### Nitrogen-doped crystals: maximum atomic spin moment and change in volume per atom

The table below lists the maximum atomic spin moment and change in volume per atom of 8 nitrogen-doped crystals, all calculated with PBE in the unnamed plane-wave code.

| crystal | crystal structure | defect | max. spin moment of an atom (μB) | change in volume (%) |
|---|---|---|---|---|
| TiV3O8 | Cmmm | N-doped, cell of 24 atoms | 1.0 | 2.564 |
| LaGd3O6 | Pm | N-doped, cell of 30 atoms | 6.8 | 0.506 |
| Hf2TiSnO8 | P2 | N-doped, cell of 48 atoms | 0.6 | 0.458 |
| Sr2MgReO6 | Fm-3m | N-doped, cell of 40 atoms | 0.3 | 0.331 |
| Ti3WO8 | Cmmm | N-doped, cell of 24 atoms | 0.0 | 0.324 |
| LaCuO2 | R-3m | N-doped, cell of 32 atoms | 0.3 | 0.272 |
| Be3CuO4 | Amm2 | N-doped, cell of 32 atoms | 0.7 | 0.205 |
| VSi3C4 | P3m1 | N-doped, cell of 32 atoms | 0.0 | -0.717 |

- As a rule, though not without exceptions, the crystals whose change in volume per atom is larger are also those whose maximum atomic spin moment is larger.
- The comparison of N-doped Sr2MgReO6 with N-doped Be3CuO4 runs against this pattern. Although N-doped Sr2MgReO6 has a larger change in volume per atom (0.331 % versus 0.205 %), its maximum atomic spin moment of 0.3 μB is smaller than that of N-doped Be3CuO4 (0.7 μB).
- In this set, N-doped TiV3O8 stands at the top in change in volume per atom, with 2.564 %, and N-doped VSi3C4 at the bottom, with -0.717 %.
- The 3 crystals that contain titanium have a mean change in volume per atom of 1.115 %, compared with 0.119 % for the others.